## Computed formation energy, mean nearest-neighbour distance and density for crystals that contain niobium

For 17 crystals that contain niobium I computed the formation energy, mean nearest-neighbour distance and density with LDA. The calculations were carried out in SIESTA, and the table summarizes the results. I obtained the mean atomic mass from the chemical formula alone, not from the calculations. As is typical for LDA, the calculated volumes are likely to be slightly too small and the densities slightly too large. The present results do not establish that every crystal considered here can be synthesized. Some of them are known only from calculations.

```
crystal             formation energy (eV/atom)  mean nearest-neighbour distance (Å)  density (g/cm³)  mean atomic mass (u)
Nb2Ge (CdI2 type)                      -0.0189                               2.6070              8.1                 86.15
NbMo3SiC3 (Immm)                        0.2449                               2.1786              8.0                 55.61
NbSe2F (P4/mmm)                        -1.2506                               2.2367              4.6                 67.46
Ta2Nb2RuMoN6 (P-6)                     -1.1550                               2.0410             10.5                 69.06
NbW2MoSi8 (P2/m)                       -0.5063                               2.6001              8.1                 65.10
TiTaNbN3 (C2/m)                        -1.8931                               2.1266             10.1                 60.62
LiNb2AgO6 (R3)                         -2.5766                               1.9633              5.9                 39.66
NbAl5 (P-3m1)                          -0.0186                               2.7824              3.9                 37.97
Rb2TaNbO6 (Fm-3m)                      -2.9868                               2.1606              7.0                 54.08
NbMo3Te8 (P-6m2)                       -0.2671                               2.7345              7.8                116.80
NbW2CN2 (Cm)                           -0.9979                               2.1578             13.6                 83.44
Ta3NbO10 (Cm)                          -3.2686                               1.9159              7.0                 56.84
TiNb3O8 (Immm)                         -3.1315                               1.9852              5.6                 37.88
Nb3IrSi4 (Pm)                          -0.5125                               2.4769              8.3                 72.91
TaNb3 (Fm-3m)                          -0.0004                               2.8171             11.1                114.92
Nb3Au2TeS6 (P-62m)                     -1.0103                               2.4343              7.5                 82.72
Ta3Nb3C2N4 (Pmm2)                      -1.3325                               2.1941             11.7                 75.13
```

- Crystals with a higher formation energy tend to have a larger mean nearest-neighbour distance as well, although the trend is not strict.
- The trend breaks down for NbMo3SiC3 relative to NbW2MoSi8. Its formation energy is higher, at 0.2449 eV/atom against -0.5063 eV/atom, but its mean nearest-neighbour distance is smaller, at 2.1786 Å against 2.6001 Å.
- In this set, the formation energy is highest for NbMo3SiC3 and lowest for Ta3NbO10, at 0.2449 eV/atom and -3.2686 eV/atom respectively.
- Of the crystals in the table, 4 contain oxygen. Their formation energy averages -2.9909 eV/atom, against -0.6706 eV/atom for all others.